### Drude plasma energy and phonon-limited resistivity at 300 K in crystals that contain vanadium

Here we compare Drude plasma energy and phonon-limited resistivity at 300 K for 12 crystals that contain vanadium. The values come from calculations with r2SCAN, run in the unnamed code. The formula fixes the mean atomic mass. It is not an output of the calculations.

```json
[
  {"crystal": "V3Mo2 (R-3m)", "Drude plasma energy (eV)": 5.5, "mean atomic mass (u)": 68.95, "resistivity from phonons at 300 K (μΩ cm)": 13.77},
  {"crystal": "VWN (R3m)", "Drude plasma energy (eV)": 4.0, "mean atomic mass (u)": 82.93, "resistivity from phonons at 300 K (μΩ cm)": 43.51},
  {"crystal": "VW (CsCl type)", "Drude plasma energy (eV)": 7.8, "mean atomic mass (u)": 117.39, "resistivity from phonons at 300 K (μΩ cm)": 7.95},
  {"crystal": "Ta3VN2 (P3m1)", "Drude plasma energy (eV)": 5.2, "mean atomic mass (u)": 103.63, "resistivity from phonons at 300 K (μΩ cm)": 25.09},
  {"crystal": "V2AlC (R3m)", "Drude plasma energy (eV)": 4.2, "mean atomic mass (u)": 35.22, "resistivity from phonons at 300 K (μΩ cm)": 19.34},
  {"crystal": "V2Al (I4/mmm)", "Drude plasma energy (eV)": 4.1, "mean atomic mass (u)": 42.96, "resistivity from phonons at 300 K (μΩ cm)": 28.26},
  {"crystal": "NbVN2 (P-6m2)", "Drude plasma energy (eV)": 2.9, "mean atomic mass (u)": 42.97, "resistivity from phonons at 300 K (μΩ cm)": 22.08},
  {"crystal": "VH2 (fluorite)", "Drude plasma energy (eV)": 5.1, "mean atomic mass (u)": 17.65, "resistivity from phonons at 300 K (μΩ cm)": 14.35},
  {"crystal": "ZrTaVN3 (P-6)", "Drude plasma energy (eV)": 3.2, "mean atomic mass (u)": 60.86, "resistivity from phonons at 300 K (μΩ cm)": 55.95},
  {"crystal": "Ta5V (Cmmm)", "Drude plasma energy (eV)": 7.1, "mean atomic mass (u)": 159.28, "resistivity from phonons at 300 K (μΩ cm)": 24.15},
  {"crystal": "V3MoSi2 (Fmm2)", "Drude plasma energy (eV)": 3.6, "mean atomic mass (u)": 50.82, "resistivity from phonons at 300 K (μΩ cm)": 71.09},
  {"crystal": "VMoN (Imma)", "Drude plasma energy (eV)": 3.4, "mean atomic mass (u)": 53.63, "resistivity from phonons at 300 K (μΩ cm)": 39.61}
]
```

Phonon-limited resistivity at 300 K and Drude plasma energy tend to move in opposite directions. Where the phonon-limited resistivity at 300 K is higher, the Drude plasma energy is mostly lower. VWN goes against this. Its phonon-limited resistivity at 300 K is higher than that of NbVN2, 43.51 μΩ cm against 22.08 μΩ cm. Yet its Drude plasma energy is higher: 4.0 eV against 2.9 eV. Look also at Ta5V and VH2. With 24.15 μΩ cm, Ta5V has the higher phonon-limited resistivity at 300 K of the two, while VH2 has 14.35 μΩ cm. In Drude plasma energy, though, Ta5V comes out higher, with 7.1 eV against 5.1 eV for VH2. At the top of the range is V3MoSi2, with the highest phonon-limited resistivity at 300 K: 71.09 μΩ cm. At the bottom is VW, with 7.95 μΩ cm.